Table of density of states near the Fermi level and change in volume per atom for point defects in crystals that contain titanium

Using Quantum ESPRESSO 7.5 and PBE, we calculated the density of states near the Fermi level and change in volume per atom of 6 point defects in crystals that contain titanium, and the table that follows lists them for each crystal.

```
crystal	crystal structure	defect	DOS within 0.4 eV of the Fermi level (states/eV per atom)	change in volume (%)
Ti3Ir	Pm-3n	Hg-doped, cell of 32 atoms	1.289	1.4
Ti	hcp	Sc-doped, cell of 36 atoms	1.250	0.9
Ti4Si7Ge	C2	14.3% Ga	0.450	2.2
HfTiH4	R-3m	25% Zr	0.396	0.6
Ti3CN2	P-3m1	16.7% Mo	0.385	0.7
Hf2TiC3	P-3m1	N-doped, cell of 24 atoms	0.168	-0.5
```

As a rule, though not without exceptions, the crystals whose change in volume per atom is larger are also those whose density of states near the Fermi level is higher. Not every pair follows the trend. Compare Ti4Si7Ge with 14.3% Ga and Hg-doped Ti3Ir: the change in volume per atom is 2.2 % for Ti4Si7Ge with 14.3% Ga and 1.4 % for Hg-doped Ti3Ir, while the density of states near the Fermi level is 0.450 states/eV per atom and 1.289 states/eV per atom, so here the density of states near the Fermi level is lower for the crystal whose change in volume per atom is larger. Of all the crystals here, Ti4Si7Ge with 14.3% Ga has the largest change in volume per atom (2.2 %), while N-doped Hf2TiC3 has the smallest (-0.5 %).